This table collects the surface energy, band gap and mean nearest-neighbour distance of 10 films with (10-10) faces that contain antimony. Each value was calculated in the unnamed plane-wave code with PBEsol.

| crystal | crystal structure | film | surface energy (J/m²) | band gap (eV) | mean nearest-neighbour distance (Å) |
|---|---|---|---|---|---|
| Cs3K2AgSb2(10-10) | R-3m | 8.9 Å | 0.36 | 0.00 | 3.201 |
| K2HfSb2S6(10-10) | P-3 | 5.9 Å | 0.41 | 0.93 | 2.610 |
| Al2Ga3InSb6(10-10) | P31m | 13.1 Å | 0.51 | 0.72 | 2.651 |
| In6SbAs3P2(10-10) | P31m | 19.3 Å | 0.53 | 0.54 | 2.586 |
| In6SbAs2P3(10-10) | P31m | 6.4 Å | 0.55 | 0.85 | 2.564 |
| Al3In3SbAs3P2(10-10) | P31m | 18.6 Å | 0.59 | 0.98 | 2.465 |
| Ba2SrPt3Sb3(10-10) | R32 | 4.5 Å | 0.63 | 0.00 | 2.764 |
| Ca3Ag3SbAs2(10-10) | P-62m | 6.2 Å | 1.03 | 0.00 | 2.732 |
| TiCrSb2(10-10) | P-3m1 | 14.0 Å | 1.26 | 0.00 | 2.704 |
| Zr6ZnSb2(10-10) | P-62m | 19.8 Å | 1.77 | 0.00 | 2.823 |

In general, a larger band gap goes with a smaller mean nearest-neighbour distance, although the trend is not strict. K2HfSb2S6(10-10) and In6SbAs3P2(10-10) run against this tendency. K2HfSb2S6(10-10) has the larger band gap of the two (0.93 eV and 0.54 eV), while its mean nearest-neighbour distance is larger (2.610 Å and 2.586 Å).